I ran optB88-vdW calculations in CP2K 2026.2 for 6 crystals of space group Pmm2, and the table collects their density, maximum zone-centre phonon frequency without LO shift and lattice parameter a. The mean atomic mass column comes from the chemical formula alone.

| crystal | density (g/cm³) | mean atomic mass (u) | max. phonon at Γ, no LO shift (cm⁻¹) | a (Å) |
|---|---|---|---|---|
| TaWAs2 | 12.408 | 128.66 | 263.31 | 3.4032 |
| TiTa2MoS8 | 5.487 | 63.52 | 396.11 | 3.2898 |
| AlGaSbAs | 4.511 | 73.35 | 333.22 | 4.2393 |
| AlGaSbP | 4.092 | 62.36 | 379.89 | 4.1425 |
| Si2GeC | 3.659 | 35.20 | 587.94 | 3.4878 |
| Si11Ge | 2.557 | 31.80 | 501.97 | 3.8813 |

Sorting by mean atomic mass puts the crystals roughly, but not exactly, in order of falling maximum zone-centre phonon frequency without LO shift. TiTa2MoS8 does not fit the trend. Compared with AlGaSbP, its mean atomic mass is higher (63.52 u against 62.36 u), while its maximum zone-centre phonon frequency without LO shift is higher (396.11 cm⁻¹ against 379.89 cm⁻¹). Maximum zone-centre phonon frequency without LO shift ranges from 263.31 cm⁻¹ for TaWAs2 up to 587.94 cm⁻¹ for Si2GeC.